### Aluminium vacancies: computed maximum atomic spin moment, defect formation energy, maximum shift of a host atom and gap between filled and empty levels

The maximum atomic spin moment, defect formation energy, maximum shift of a host atom and gap between filled and empty levels given below were computed for 11 aluminium vacancies at the r2SCAN level, with VASP 6.6.1 used for all runs.

```
crystal     crystal structure                                              defect  max. spin moment of an atom (μB)  defect formation energy (eV)  max. shift of a host atom (Å)  gap between filled and empty levels (eV)
Al2O3                    C2/m          Al vacancy (4-fold site), cell of 29 atoms                               0.7                          4.35                          0.153                                     0.565
TaAlO4                   C2/m                        Al vacancy, cell of 35 atoms                               0.7                         13.75                          0.437                                     0.573
AlBN2                     R3m                        Al vacancy, cell of 63 atoms                               0.6                          7.61                          0.165                                     1.246
Al3Ga2InN6                 Cm          Al vacancy (site 3 of 3), cell of 35 atoms                               0.5                          9.41                          0.272                                     0.184
Al3InO6                    R3          Al vacancy (site 2 of 3), cell of 39 atoms                               0.5                         12.96                          0.307                                     0.080
ScAl2InO6                  R3          Al vacancy (site 2 of 2), cell of 39 atoms                               0.5                         13.01                          0.407                                     0.141
Mg3Al2O6                  R3m          Al vacancy (6-fold site), cell of 43 atoms                               0.4                         11.23                          0.299                                     0.000
AlCl3                       –                 Al vacancy, sheet, cell of 31 atoms                               0.4                          8.92                          0.732                                     1.127
Al4As3P                 P-43m                        Al vacancy, cell of 31 atoms                               0.3                          4.77                          0.170                                     0.171
Al5GaP6                    Cm          Al vacancy (site 3 of 5), cell of 35 atoms                               0.3                          5.42                          0.035                                     0.308
Al2CO                   P-6m2  Al vacancy (next to 3 C and 2 O), cell of 31 atoms                               0.2                          6.00                          0.187                                     0.000
```

Defect formation energy and maximum shift of a host atom follow each other loosely: the crystals with a higher defect formation energy are mostly those with a larger maximum shift of a host atom. An exception is found for the Al vacancy in Al3InO6 and the Al vacancy in AlCl3: the Al vacancy in Al3InO6 has the higher defect formation energy of the two (12.96 eV against 8.92 eV), yet its maximum shift of a host atom is smaller (0.307 Å against 0.732 Å). Averaged over the 3 crystals that contain indium, the defect formation energy comes to 11.79 eV, while the other crystals give a mean of 7.76 eV. The lowest defect formation energy is obtained for the Al vacancy in Al2O3 (4.35 eV) and the highest defect formation energy for the Al vacancy in TaAlO4 (13.75 eV).

The defect energies refer to neutral defects, with atoms exchanged with the pure elements.